## Band gaps of crystals of space group R-3: Calculated Values

Calculated with r2SCAN in VASP, the band gaps of 7 crystals of space group R-3 are collected in the table below. All calculations use structures previously relaxed with PBEsol. Unlike the other columns, the mean atomic mass follows directly from the formula.

| crystal | mean atomic mass (u) | band gap (eV) |
|---|---|---|
| Zr3CN | 59.9 | 0.000 |
| NbAl10Mo | 38.2 | 0.000 |
| Li16Ta2As8O | 40.3 | 2.015 |
| La2TeO6 | 55.7 | 4.319 |
| KNbO3 | 36.0 | 4.342 |
| LiNbO3 | 29.6 | 4.407 |
| NaNbO3 | 32.8 | 4.499 |

Down the group, the band gap goes up and down: LiNbO3 4.407 eV, NaNbO3 4.499 eV, KNbO3 4.342 eV. In most pairs, the crystal with the larger band gap has the lower mean atomic mass. Compare La2TeO6 with NbAl10Mo: the band gap is 4.319 eV against 0.000 eV, while the mean atomic mass is 55.7 u against 38.2 u, so La2TeO6 has the higher mean atomic mass despite the larger band gap. With almost equal band gaps of 4.319 eV and 4.342 eV, the crystals La2TeO6 and KNbO3 still differ in mean atomic mass, at 55.7 u and 36.0 u.